# Table of defect formation energy and gap between filled and empty levels for tellurium vacancies

This table holds calculated defect formation energy and gap between filled and empty levels for 13 tellurium vacancies. The calculations used PBE+D3(BJ) and were run in GPAW 26.7.0.

```json
[
  {"crystal": "MnBi2Te4", "crystal structure": "R-3m", "defect": "Te vacancy (next to 3 Bi), cell of 27 atoms", "defect formation energy (eV)": 1.52, "gap between filled and empty levels (eV)": 0.03},
  {"crystal": "BiSb3Te6", "crystal structure": "R3m", "defect": "Te vacancy (site 2 of 6), cell of 29 atoms", "defect formation energy (eV)": 1.59, "gap between filled and empty levels (eV)": 0.13},
  {"crystal": "BiSb3Te4S2", "crystal structure": "R3m", "defect": "Te vacancy (site 4 of 4), cell of 29 atoms", "defect formation energy (eV)": 1.63, "gap between filled and empty levels (eV)": 0.16},
  {"crystal": "Bi5SbTe6", "crystal structure": "P3m1", "defect": "Te vacancy (site 2 of 6), cell of 35 atoms", "defect formation energy (eV)": 1.63, "gap between filled and empty levels (eV)": 0.14},
  {"crystal": "BiSbTe2Se", "crystal structure": "Pm", "defect": "Te vacancy (next to 3 Bi and 3 Sb), cell of 29 atoms", "defect formation energy (eV)": 1.63, "gap between filled and empty levels (eV)": 0.22},
  {"crystal": "BiSb3Te4Se2", "crystal structure": "R3m", "defect": "Te vacancy (site 3 of 4), cell of 29 atoms", "defect formation energy (eV)": 1.74, "gap between filled and empty levels (eV)": 0.25},
  {"crystal": "GaTe", "crystal structure": "C2/m", "defect": "Te vacancy (site 3 of 3), cell of 35 atoms", "defect formation energy (eV)": 1.76, "gap between filled and empty levels (eV)": 0.56},
  {"crystal": "Bi4Te3", "crystal structure": "R-3m", "defect": "Te vacancy (3-fold site), cell of 27 atoms", "defect formation energy (eV)": 1.85, "gap between filled and empty levels (eV)": 0.12},
  {"crystal": "Mo4Te3SeS4", "crystal structure": "P3m1", "defect": "Te vacancy (site 2 of 3), cell of 35 atoms", "defect formation energy (eV)": 1.85, "gap between filled and empty levels (eV)": 0.04},
  {"crystal": "BiSbTe3", "crystal structure": "R-3m", "defect": "Te vacancy (next to 6 Sb), cell of 29 atoms", "defect formation energy (eV)": 2.01, "gap between filled and empty levels (eV)": 0.02},
  {"crystal": "MoTeS", "crystal structure": "P-3m1", "defect": "Te vacancy (site 1 of 2), cell of 35 atoms", "defect formation energy (eV)": 2.09, "gap between filled and empty levels (eV)": 0.00},
  {"crystal": "Ga4Te2SeS", "crystal structure": "P3m1", "defect": "Te vacancy (site 1 of 2), cell of 31 atoms", "defect formation energy (eV)": 2.09, "gap between filled and empty levels (eV)": 0.15},
  {"crystal": "GaInTe2", "crystal structure": "P-6m2", "defect": "Te vacancy (next to 3 Ga), cell of 31 atoms", "defect formation energy (eV)": 2.11, "gap between filled and empty levels (eV)": 0.45}
]
```

In this table, the defect formation energy and the gap between filled and empty levels show no clear relation. Defect energies are for atoms exchanged with the pure elements, and the defects are neutral.